## Density and maximum zone-centre phonon frequency without LO shift of crystals of space group R-3m

The numbers below are calculated, not measured. They give density and maximum zone-centre phonon frequency without LO shift for 9 crystals of space group R-3m, from PET-MAD-S 1.6 runs in UPET.

```
crystal  density (g/cm³)  max. phonon at Γ, no LO shift (cm⁻¹)
NaLuO2              7.37                                476.11
SrMgF4              4.00                                423.19
CaHfN2              7.94                                636.49
NaLi4F5             2.74                                612.85
SrMgCl4             2.83                                298.40
Ga2SbBr             5.55                                148.10
SrMgBr4             4.00                                278.25
Sc4C3               3.18                                612.73
SrMgI4              4.40                                272.45
```

- Sorting by maximum zone-centre phonon frequency without LO shift doesn't put the densities in any clear order.
- Of these crystals, 4 contain magnesium. Their mean maximum zone-centre phonon frequency without LO shift is 318.07 cm⁻¹, against 497.26 cm⁻¹ for the rest.
- Of all these crystals, CaHfN2 has the highest maximum zone-centre phonon frequency without LO shift and Ga2SbBr the lowest. The values are 636.49 cm⁻¹ and 148.10 cm⁻¹.